**Data for crystals that contain niobium: elastic constant C13, bulk modulus and density**

I used UPET 0.3.1 with PET-OMAD-S to calculate the elastic constant C13, bulk modulus and density of 9 crystals that contain niobium. The table collects the results.

| crystal | structure | C13 (GPa) | bulk modulus (GPa) | density (g/cm³) |
|---|---|---|---|---|
| Nb4W5 | P-3m1 | 175 | 224 | 14.47 |
| Nb3C2 | P4/mbm | 162 | 265 | 8.52 |
| Ta4NbVN6 | P-6 | 148 | 288 | 12.07 |
| TaNb2C3 | I4/mmm | 141 | 287 | 10.13 |
| TaNbVC3 | I4mm | 138 | 287 | 9.62 |
| NbCu | P4/mmm | 120 | 164 | 8.95 |
| TiTa2NbC4 | I-4m2 | 119 | 281 | 10.67 |
| ZrNb3Al2C2 | P3m1 | 96 | 149 | 6.24 |
| Nb2S5 | I4/mmm | 45 | 57 | 2.44 |

The elastic constant C13 of Nb4W5, 175 GPa, is the highest in the table, and that of Nb2S5, 45 GPa, is the lowest. As a rule, the elastic constant C13 and the density rise together in this table, though not in every case. One deviation concerns Nb3C2 and TiTa2NbC4: with 162 GPa against 119 GPa, Nb3C2 has the higher elastic constant C13, yet its density, 8.52 g/cm³, is lower than the 10.67 g/cm³ of TiTa2NbC4.